Survey of band gaps across crystals that contain boron

We consider 9 crystals that contain boron. Their band gaps were computed in Quantum ESPRESSO at the revPBE+D3(BJ) level and are listed below. Each structure had first been relaxed with a different method, PBE+D3(BJ). The mean atomic mass depends only on the formula. It is therefore not an outcome of the calculations.

| crystal | structure | band gap (eV) | mean atomic mass (u) |
|---|---|---|---|
| BPO4 | I222 | 6.187 | 17.6 |
| AlB5N6 | P-6m2 | 3.337 | 13.8 |
| AlBN2 | Amm2 | 2.330 | 16.5 |
| B2PN | Pmm2 | 0.575 | 16.7 |
| B4PN3 | P-6m2 | 0.319 | 14.5 |
| AlB5Sb6 | P-6m2 | 0.000 | 67.6 |
| AlBAs2 | Amm2 | 0.000 | 46.9 |
| Ga2B4AsN5 | P3m1 | 0.000 | 27.3 |
| InB3SbN3 | Pmm2 | 0.000 | 38.9 |

Crystals with a higher mean atomic mass tend to have a smaller band gap. The rule is not strict. BPO4 is an exception. Its mean atomic mass is higher than that of B4PN3 (17.6 u against 14.5 u). Yet its band gap, 6.187 eV, is larger than that of B4PN3, 0.319 eV.